**Calculated Poisson's ratio, band gap and elastic constant C44 in crystals that contain calcium**

Each row holds one of 6 crystals that contain calcium. The columns give Poisson's ratio, band gap and elastic constant C44. The values come from calculations with AM05 in SIESTA.

| crystal | Poisson's ratio | band gap (eV) | C44 (GPa) |
|---|---|---|---|
| CaCu2S2 (I4/mmm) | 0.39 | 1.02 | 4.8 |
| CaIn2Te4 (I-4) | 0.35 | 1.26 | 7.4 |
| CaPd2 (cubic Laves) | 0.32 | 0.00 | 58.7 |
| CaSnO3 (R-3) | 0.30 | 2.83 | 54.0 |
| CaClF (P4/nmm) | 0.28 | 5.77 | 32.4 |
| CaO (rock salt) | 0.21 | 3.56 | 79.7 |

In most pairs of crystals, the one with the higher elastic constant C44 has the lower Poisson's ratio. The tendency fails for CaPd2 and CaClF. The elastic constant C44 is 58.7 GPa for CaPd2 and 32.4 GPa for CaClF. The Poisson's ratio is 0.32 for CaPd2 and 0.28 for CaClF, so that of CaPd2 is higher. The elastic constant C44 is highest for CaO (79.7 GPa). It is lowest for CaCu2S2 (4.8 GPa).